Mean nearest-neighbour distance and density of crystals of space group P-3m1 from calculation

The table lists the mean nearest-neighbour distance and density of 13 crystals of space group P-3m1, calculated with PBEsol in GPAW.

```
crystal,mean nearest-neighbour distance (Å),density (g/cm³)
HfTiO4,1.845,2.963
Hf3Ta3Al6C10,2.101,8.992
Nb6CN2,2.156,8.161
Rb2ZrF6,2.203,4.056
Ba3As2S8,2.380,4.039
Zr3Fe6Sn2C,2.411,8.782
Al2Pt9Ge,2.734,17.724
SrHfCl2,2.787,6.815
MgCd5Se6,2.792,6.699
Cs2CdHgBr6,2.983,5.148
BaCa2As2,3.026,3.804
LiMg2,3.080,1.421
BaCa2Bi2,3.268,5.344
```

The largest mean nearest-neighbour distance belongs to BaCa2Bi2 (3.268 Å). The smallest belongs to HfTiO4 (1.845 Å). In this table, the mean nearest-neighbour distance and the density show no clear relation. Although the mean nearest-neighbour distance of Al2Pt9Ge (2.734 Å) is close to that of SrHfCl2 (2.787 Å), their density differs clearly: 17.724 g/cm³ against 6.815 g/cm³.